This entry covers 14 crystals that contain oxygen. Their band gaps were calculated with LDA, using Quantum ESPRESSO 7.5. Mean atomic masses are taken from the formulas.

| crystal | band gap (eV) | mean atomic mass (u) |
|---|---|---|
| MgSiO3 (Pnma) | 6.2 | 20.08 |
| GaHO2 (Pmn2_1) | 3.7 | 25.68 |
| Sc2GaPO7 (Cm) | 4.6 | 27.51 |
| ScGa2PO7 (Cm) | 4.1 | 29.76 |
| KNbO3 (cubic perovskite) | 1.5 | 36.00 |
| HfSiO4 (I4_1/a) | 5.0 | 45.10 |
| GaInO3 (R-3) | 1.9 | 46.51 |
| BaMoO4 (I4_1/a) | 4.0 | 49.55 |
| BaCaHfTiO6 (I-4) | 2.8 | 49.98 |
| Ga2SeO2 (I4/mmm) | 0.0 | 50.08 |
| BaSrRu2O6 (P4/mmm) | 0.0 | 52.31 |
| Ba2TaSnO6 (P4/mmm) | 0.0 | 67.03 |
| NbPbO3 (cubic perovskite) | 0.0 | 69.62 |
| Au4S3O3 (C2) | 0.2 | 93.21 |

Sorting by band gap roughly sorts by mean atomic mass in the opposite direction. The match is not exact. HfSiO4 and GaHO2 do not fit the tendency. The band gap is 5.0 eV for HfSiO4 and 3.7 eV for GaHO2. The mean atomic mass is 45.10 u for HfSiO4 and 25.68 u for GaHO2, so the mean atomic mass of HfSiO4 is higher.